### Elastic constant C11, maximum zone-centre phonon frequency without LO shift and elastic constant C12 of crystals of four elements from calculation

Calculations with PBEsol in the unnamed code supply the elastic constant C11, maximum zone-centre phonon frequency without LO shift and elastic constant C12 of 14 crystals of four elements, and the table collects the results.

```
crystal      structure  C11 (GPa)  max. phonon at Γ, no LO shift (cm⁻¹)  C12 (GPa)
LiCuBrCl          P3m1         54                                 371.4         34
AlIn3Sb3P          R3m         86                                 352.1         33
InHgPSe            R3m         91                                 300.9         40
LiGa3As2Se2      P-4m2        109                                 374.3         17
SrNiAgAs2        I-4m2        128                                 219.8         52
Ga3InAs2N2        P3m1        136                                 597.2         54
AuPd2SnSb         P3m1        154                                 194.8        124
InAuPd2Sn         P3m1        179                                 213.8        115
AlB3As2P2          R3m        218                                 727.4         38
Ba2TlRuO6        Fm-3m        231                                 716.2         84
ZnGaCuIr         I-4m2        236                                 214.1        152
Ni2Pt2SiGe        P4mm        279                                 434.4        192
AlGa3In2N6        P31m        290                                 721.9        117
HfNbV2N4        P4/mmm        497                                 654.7        234
```

Crystals with a higher elastic constant C12 tend to have a higher elastic constant C11 as well, although this is a tendency rather than a strict rule. A counterexample is provided by Ga3InAs2N2, whose elastic constant C12 of 54 GPa is higher than the 38 GPa of AlB3As2P2, while its elastic constant C11 (136 GPa) is nevertheless lower than the 218 GPa of AlB3As2P2. If we separate out the 3 crystals that contain nitrogen, their mean elastic constant C11 is 308 GPa, while the others average 160 GPa.